Films that contain tellurium compared by ionisation energy, electron affinity and band gap

This table gathers the ionisation energy, electron affinity and band gap of 11 films that contain tellurium, all computed at the PBEsol level with GPAW 26.7.0.

```
crystal          crystal structure                     film  ionisation energy (eV)  electron affinity (eV)  band gap (eV)
HgTe(10-10)               wurtzite                   16.0 Å                   4.849                    4.62          0.229
InBiTe2(11-20)                R-3m                    4.5 Å                   4.301                    3.97          0.334
Sn2TeSe(11-20)                R-3m                    8.7 Å                   4.529                    4.03          0.499
In2TeS(110)                 Pmn2_1                    7.8 Å                   5.449                    4.69          0.755
InTe(010)                     C2/m                    4.5 Å                   5.134                    4.38          0.756
NaBiTe2(11-20)                 R3m                   10.5 Å                   4.968                    4.00          0.968
Cd3HgTe4(010)                   Cm                   11.5 Å                   5.259                    4.05          1.207
Sc2TeSeO(11-20)                R3m                    5.5 Å                   5.084                    3.75          1.331
ZnTe(10-10)                      –  11 Å, Te at the surface                   5.156                    3.48          1.678
GaAgTe2(110)                 I-42d                    4.5 Å                   5.506                    3.67          1.832
MgCdTe2(11-20)                 R3m                    4.6 Å                   5.668                    3.27          2.400
```

Among these crystals, MgCdTe2(11-20) has the largest band gap, at 2.400 eV, and HgTe(10-10) the smallest, at 0.229 eV. A larger band gap usually goes along with a higher ionisation energy, although the pattern is not strict. One departure from the rule concerns Sc2TeSeO(11-20) and In2TeS(110). Although Sc2TeSeO(11-20) has the larger band gap (1.331 eV, compared with 0.755 eV), its ionisation energy of 5.084 eV is lower than the 5.449 eV of In2TeS(110). The 3 crystals that contain indium have a mean band gap of 0.615 eV, the others one of 1.268 eV.